Results for crystals with the zinc-blende structure: minimum direct gap, density, formation energy and lattice parameter a

The table below lists the minimum direct gap, density, formation energy and lattice parameter a of 6 crystals with the zinc-blende structure. I calculated all values with SCAN in GPAW.

```
crystal  minimum direct gap (eV)  density (g/cm³)  formation energy (eV/atom)  a (Å)
HfC                          0.6            10.08                     -0.4589  5.006
ZrC                          0.8             5.26                     -0.4532  5.071
InP                          1.0             4.76                     -0.3540  5.882
GaP                          2.2             4.08                     -0.4566  5.475
BP                           3.8             2.99                     -0.5004  4.530
AlP                          3.9             2.35                     -0.7624  5.470
```

If I list the crystals by density, their minimum direct gap values come out in exactly the opposite order, with no exception. I find the largest minimum direct gap for AlP (3.9 eV) and the smallest for HfC (0.6 eV).